Minimum optical phonon frequency, elastic constant C44 and elastic constant C12 for a set of crystals of three elements

The table below gives the minimum optical phonon frequency, elastic constant C44 and elastic constant C12 of 6 crystals of three elements. All values were calculated with PET-OMat-S in UPET.

| crystal | min. optical phonon at Γ (cm⁻¹) | C44 (GPa) | C12 (GPa) |
|---|---|---|---|
| Zr2WSi2 (P4/mbm) | 104.45 | 128.3 | 105.60 |
| CoNi6Pt (P4/mmm) | 114.93 | 123.4 | 163.82 |
| AlMo4C3 (P6_3/mmc) | 46.37 | 122.0 | 125.35 |
| CoNi2Pd (R3m) | 82.30 | 71.6 | 132.43 |
| NbAlC2 (P6_3mc) | 97.44 | 65.0 | 138.56 |
| Zn2Re2O7 (Fd-3m) | -224.35 | 59.6 | 103.34 |

On the whole, a higher minimum optical phonon frequency goes together with a higher elastic constant C12 in this table. Compare Zr2WSi2 with CoNi2Pd. The minimum optical phonon frequency of Zr2WSi2 is higher (104.45 cm⁻¹ against 82.30 cm⁻¹), while its elastic constant C12 is lower (105.60 GPa against 132.43 GPa), contrary to the tendency. The highest elastic constant C12 in the table belongs to CoNi6Pt, at 163.82 GPa. The lowest belongs to Zn2Re2O7, at 103.34 GPa. Negative entries in the table of phonon frequencies are imaginary frequencies written with a minus sign. Where such an entry appears, the structure is not stable in the form given.